### Calculated ionisation energy, electron affinity and band gap of films with (100) faces

For 10 films with (100) faces, I calculated the ionisation energy, electron affinity and band gap with PBEsol, using GPAW 26.7.0. The values are collected below. The crystal structures had been relaxed with r2SCAN before these calculations.

```json
[
  {"crystal": "AlInAsP(100)", "crystal structure": "Pmn2_1", "film": "4.1 Å", "ionisation energy (eV)": 5.53, "electron affinity (eV)": 3.6, "band gap (eV)": 1.9},
  {"crystal": "PbHBrO(100)", "crystal structure": "Pnma", "film": "10.9 Å", "ionisation energy (eV)": 6.30, "electron affinity (eV)": 3.6, "band gap (eV)": 2.7},
  {"crystal": "Ga2InAs2P(100)", "crystal structure": "Imm2", "film": "8.1 Å", "ionisation energy (eV)": 5.08, "electron affinity (eV)": 3.9, "band gap (eV)": 1.2},
  {"crystal": "Cd2TeSe(100)", "crystal structure": "P4/nmm", "film": "4.2 Å", "ionisation energy (eV)": 4.78, "electron affinity (eV)": 4.0, "band gap (eV)": 0.7},
  {"crystal": "AlGa2P3(100)", "crystal structure": "C2", "film": "17.3 Å", "ionisation energy (eV)": 5.37, "electron affinity (eV)": 4.3, "band gap (eV)": 1.1},
  {"crystal": "Cd3SeS2(100)", "crystal structure": "Imm2", "film": "10.4 Å", "ionisation energy (eV)": 5.90, "electron affinity (eV)": 4.5, "band gap (eV)": 1.4},
  {"crystal": "Ga2O3(100)", "crystal structure": "C2/m", "film": "11.9 Å", "ionisation energy (eV)": 7.17, "electron affinity (eV)": 5.1, "band gap (eV)": 2.1},
  {"crystal": "AlGa4P5(100)", "crystal structure": "Imm2", "film": "5.8 Å", "ionisation energy (eV)": 5.53, "electron affinity (eV)": 5.1, "band gap (eV)": 0.4},
  {"crystal": "ZrHfS4(100)", "crystal structure": "I-4m2", "film": "10.1 Å", "ionisation energy (eV)": 6.11, "electron affinity (eV)": 5.2, "band gap (eV)": 0.9},
  {"crystal": "CdSeO4(100)", "crystal structure": "Pmn2_1", "film": "9.9 Å", "ionisation energy (eV)": 7.75, "electron affinity (eV)": 5.7, "band gap (eV)": 2.1}
]
```

Of the crystals listed, CdSeO4(100) has the highest ionisation energy, at 7.75 eV, while Cd2TeSe(100) has the lowest, at 4.78 eV. On the whole, the ionisation energy follows the band gap: where the band gap is larger, the ionisation energy is usually higher too. An exception is AlInAsP(100): its band gap (1.9 eV) is larger than that of ZrHfS4(100) (0.9 eV), yet its ionisation energy (5.53 eV) is lower than that of ZrHfS4(100) (6.11 eV). Likewise, Ga2InAs2P(100) has a larger band gap than AlGa4P5(100) (1.2 eV compared with 0.4 eV), while the ionisation energy of Ga2InAs2P(100), 5.08 eV, is lower than the 5.53 eV found for AlGa4P5(100).